This memo covers 8 films with (001) faces that contain oxygen. Their mean nearest-neighbour distance and surface energy come from MACE-MPA-0 calculations run in MACE 0.3.16 and are given in the table that follows.

| crystal | crystal structure | film | mean nearest-neighbour distance (Å) | surface energy (J/m²) |
|---|---|---|---|---|
| ZnO(001) | rock salt | 10.7 Å | 2.163 | 0.671 |
| Ta2O5(001) | C2/m | 3.4 Å | 1.960 | 0.796 |
| BaO2(001) | I4/mmm | 6.9 Å | 1.855 | 0.366 |
| IrO2(001) | rutile | 4.7 Å | 1.893 | 2.079 |
| Al2Ge2O7(001) | C2/c | 4.6 Å | 1.706 | 1.331 |
| LaBiO4(001) | C2/c | 6.2 Å | 2.181 | 0.831 |
| HfO2(001) | rutile | 9.6 Å | 1.982 | 1.774 |
| ZnSnO3(001) | C2/m | 5.9 Å | 1.964 | 0.658 |

Of the crystals listed, LaBiO4(001) has the largest mean nearest-neighbour distance (2.181 Å) and Al2Ge2O7(001) has the smallest mean nearest-neighbour distance (1.706 Å). There is no clear connection here between surface energy and mean nearest-neighbour distance.